Each row is one of 18 point defects in crystals that contain boron. The distance to the site's neighbours and change in volume per atom come from calculations with CHGNet 0.3.0. The program was the chgnet package.

\begin{tabular}{lrrrr}
\hline
crystal & crystal structure & defect & mean distance to neighbours (Å) & change in volume (\%) \\
\hline
InBPN & P3m1 & 25\% Sn & 2.3981 & 6.72 \\
CuBC4N4 & P-43m & Pb-doped, cell of 40 atoms & 2.5382 & 4.87 \\
AlBO3 & R-3c & 4.17\% P & 1.6614 & 4.15 \\
B2Te5 & I4/m & Zn-doped, cell of 28 atoms & 2.6366 & 3.78 \\
Mg3BN3 & P6\_3/mmc & In-doped, cell of 56 atoms & 1.9680 & 2.98 \\
WB2 & P6\_3/mmc & Al-doped, cell of 48 atoms & 1.9560 & 2.73 \\
BN & zinc blende & Al-doped, cell of 54 atoms & 1.7592 & 2.16 \\
AlFe2B2 & Cmmm & 10\% N & 1.4494 & 2.08 \\
ZrAlB4 & Pmmm & 25\% Cd, +1\% biaxial strain in the (001) plane & 2.5381 & 1.62 \\
NbRuB & P-62m & 11.1\% S & 2.5910 & 1.51 \\
AlBN2 & C222 & O-doped, +3\% biaxial strain in the (110) plane, cell of 32 atoms & 1.8433 & 0.96 \\
FeCoB2 & I-4m2 & 12.5\% Cu & 2.2332 & 0.80 \\
BP & zinc blende & As-doped, cell of 32 atoms & 2.0978 & 0.77 \\
TaB2 & P6/mmm & 12.5\% Nb & 2.4791 & 0.33 \\
LuNi2B2C & I4/mmm & 10\% N & 1.3316 & -0.36 \\
LaRh2B2C & I4/mmm & Ce-doped, cell of 30 atoms & 2.6533 & -0.57 \\
GaBP2 & P-4m2 & 25\% Si & 2.2829 & -0.79 \\
ScRh3B & Pm-3m & 25\% Ti & 2.8592 & -1.08 \\
\hline
\end{tabular}

Do not look for a pattern between distance to the site's neighbours and change in volume per atom here. The table shows none. The change in volume per atom ranges from -1.08 % for ScRh3B with 25% Ti to 6.72 % for InBPN with 25% Sn.